Sheets that contain iodine: ionisation energy, minimum direct gap and electron affinity

Calculated ionisation energy, minimum direct gap and electron affinity for 8 sheets that contain iodine. Method: HSE06. Code: VASP 6.6.1. Relaxation was done separately, with PBE.

| crystal | ionisation energy (eV) | minimum direct gap (eV) | electron affinity (eV) |
|---|---|---|---|
| YI3 | 7.31 | 4.204 | 3.15 |
| ZnCdI4 | 6.94 | 3.274 | 3.72 |
| CdHgI4 | 6.93 | 2.355 | 4.72 |
| BiSbI6 | 6.85 | 3.050 | 3.94 |
| PI3 | 6.54 | 2.729 | 3.86 |
| SnI2 | 6.51 | 3.107 | 3.78 |
| ZnSnI4 | 6.07 | 2.539 | 3.70 |
| AuI | 5.75 | 3.322 | 2.61 |

Crystals with a larger electron affinity mostly have a smaller minimum direct gap. Not without exceptions. One case that does not fit: BiSbI6 against ZnSnI4. The electron affinity of BiSbI6 is larger (3.94 eV against 3.70 eV). Its minimum direct gap is larger (3.050 eV against 2.539 eV).